The table gives mean nearest-neighbour distance, work function and density of states near the Fermi level of 9 films that contain aluminium. These are calculated values, obtained with PBEsol in GPAW.

```
crystal,crystal structure,film,mean nearest-neighbour distance (Å),work function (eV),DOS within 0.2 eV of the Fermi level (states/eV per atom)
TiAlCo2(110),P4/mmm,8.3 Å,2.4294,4.6,0.45
Al2Cu3(001),C2/m,10.3 Å,2.4534,4.5,0.32
AlCu(11-20),–,"8 Å, Al at the surface",2.4788,4.2,0.37
TiAl3Cu(11-20),P3m1,4.2 Å,2.5571,4.2,0.78
Al2Cu(001),–,"13 Å, Cu at the surface",2.6018,4.2,0.36
YVAl6(100),I4mm,4.0 Å,2.6853,3.9,0.90
NbAl12(001),Im-3,7.6 Å,2.7056,4.2,0.40
AlAu2(001),I4/mmm,13.1 Å,2.7254,4.9,0.27
Sc2ZnAl(110),Heusler,7.1 Å,2.8366,4.0,0.90
```

Crystals with a higher density of states near the Fermi level mostly have a smaller work function. Compare TiAlCo2(110) and Al2Cu(001). Density of states near the Fermi level: 0.45 states/eV per atom and 0.36 states/eV per atom. Work function: 4.6 eV and 4.2 eV. So TiAlCo2(110) has the higher density of states near the Fermi level but the larger work function.